**Maximum atomic spin moment and gap between filled and empty levels of point defects in crystals that contain boron**

Here are calculated values for 13 point defects in crystals that contain boron, covering maximum atomic spin moment and gap between filled and empty levels, obtained with LDA using CP2K 2026.2. Before these calculations, all structures had been relaxed with r2SCAN.

| crystal | crystal structure | defect | max. spin moment of an atom (μB) | gap between filled and empty levels (eV) |
|---|---|---|---|---|
| BP | – | O-doped, sheet, cell of 32 atoms | 0.12 | 0.000 |
| Ni20Sn3B6 | Fm-3m | Ni vacancy (14-fold site), cell of 28 atoms | 0.00 | 0.000 |
| Al3BN4 | Cmc2_1 | Zn-doped, cell of 48 atoms | 0.17 | 0.000 |
| AlBO3 | R-3c | Ni-doped, cell of 40 atoms | 0.77 | 0.000 |
| Al2B3N5 | R3m | Pb-doped, cell of 40 atoms | 0.38 | 0.100 |
| BN | – | B vacancy, sheet, cell of 31 atoms | 0.81 | 0.101 |
| GaBN2 | P3m1 | Pb-doped, cell of 48 atoms | 0.38 | 0.151 |
| GaBO3 | R-3c | B vacancy, cell of 39 atoms | 0.88 | 0.232 |
| Na3BN2 | P2_1/c | B interstitial, cell of 25 atoms | 0.41 | 0.274 |
| Al5BN6 | R3 | Ge-doped, cell of 48 atoms | 0.45 | 0.308 |
| AlBN2 | R3m | Al vacancy, cell of 63 atoms | 0.85 | 0.448 |
| B2PN | R3m | P vacancy, cell of 51 atoms | 0.81 | 0.620 |
| InBO3 | R-3c | N-doped, cell of 40 atoms | 0.88 | 0.914 |

Crystals with a larger maximum atomic spin moment tend to have a larger gap between filled and empty levels as well, though the trend is not strict. This does not hold for Ni-doped AlBO3 and Pb-doped GaBN2: the maximum atomic spin moment of Ni-doped AlBO3 is larger (0.77 μB compared with 0.38 μB), but its gap between filled and empty levels is smaller, 0.000 eV against 0.151 eV. Taking only the 3 crystals that contain oxygen, the average maximum atomic spin moment is 0.84 μB, compared with 0.44 μB for those that do not.